## Table of transverse speed of sound, Young's modulus and longitudinal speed of sound for crystals that contain zirconium

The table below lists transverse speed of sound, Young's modulus and longitudinal speed of sound for 14 crystals that contain zirconium. All values were calculated at the SevenNet-l3i5 level with SevenNet.

| crystal | transverse speed of sound (km/s) | Young's modulus (GPa) | longitudinal speed of sound (km/s) |
|---|---|---|---|
| ZrPt3 (Cu3Au type) | 1.98 | 180.5 | 4.286 |
| ScZrVMn (Pmmm) | 2.03 | 66.0 | 4.919 |
| ZrAlWC (P3m1) | 2.55 | 147.3 | 4.926 |
| Zr2TiWSi4 (Pm) | 3.14 | 176.5 | 6.064 |
| ZrHfTiGeO8 (I-4) | 2.48 | 114.8 | 6.256 |
| ZrHfGe2O8 (C222) | 3.00 | 142.8 | 6.327 |
| ZrHf4O10 (C2/m) | 3.31 | 279.6 | 6.333 |
| Zr2HfMoN4 (Pmm2) | 3.09 | 234.6 | 6.478 |
| ZrWN2 (P-3m1) | 3.14 | 292.4 | 6.539 |
| BaSrZr2O6 (Fm-3m) | 3.98 | 220.2 | 6.958 |
| ZrO2 (P2_1/c) | 3.79 | 208.0 | 7.099 |
| Zr4GeO10 (R-3m) | 3.58 | 207.3 | 7.410 |
| ZrNbC2 (P4/nmm) | 4.71 | 386.1 | 8.057 |
| Zr2TiSiO8 (Cmmm) | 4.67 | 268.8 | 8.718 |

The Young's modulus and the transverse speed of sound broadly rise together: a higher Young's modulus usually comes with a higher transverse speed of sound. ZrWN2 and BaSrZr2O6 do not follow this tendency. ZrWN2 has the higher Young's modulus (292.4 GPa against 220.2 GPa), but its transverse speed of sound (3.14 km/s) is lower than that of BaSrZr2O6 (3.98 km/s).

Another case: with Young's modulus values of 180.5 GPa for ZrPt3 and 142.8 GPa for ZrHfGe2O8, ZrPt3 has the higher Young's modulus, while its transverse speed of sound of 1.98 km/s is lower than the value of 3.00 km/s found for ZrHfGe2O8. ZrNbC2 has the highest Young's modulus in this set (386.1 GPa). The lowest value is that of ScZrVMn (66.0 GPa).